Computed lattice parameter b and volume per atom across crystals of space group P2/c that contain oxygen

Listed are 12 crystals of space group P2/c that contain oxygen together with their lattice parameter b and volume per atom. The numbers come from calculations with HSE06, run in the unnamed plane-wave code.

| crystal | b (Å) | volume per atom (Å³) |
|---|---|---|
| AlGaCu2O4 | 5.844 | 10.47 |
| NbGaO4 | 5.570 | 10.55 |
| NiWO4 | 5.675 | 10.70 |
| MgWO4 | 5.685 | 10.93 |
| ZnMoO4 | 5.781 | 10.99 |
| ScNbO4 | 5.679 | 11.56 |
| MnWO4 | 5.792 | 11.61 |
| ScTaO4 | 5.686 | 11.62 |
| NbInO4 | 5.791 | 12.01 |
| TaInO4 | 5.798 | 12.06 |
| NbTlO4 | 5.901 | 12.70 |
| NbBiO4 | 5.644 | 13.15 |

In this table the lattice parameter b and the volume per atom show no clear relation to each other.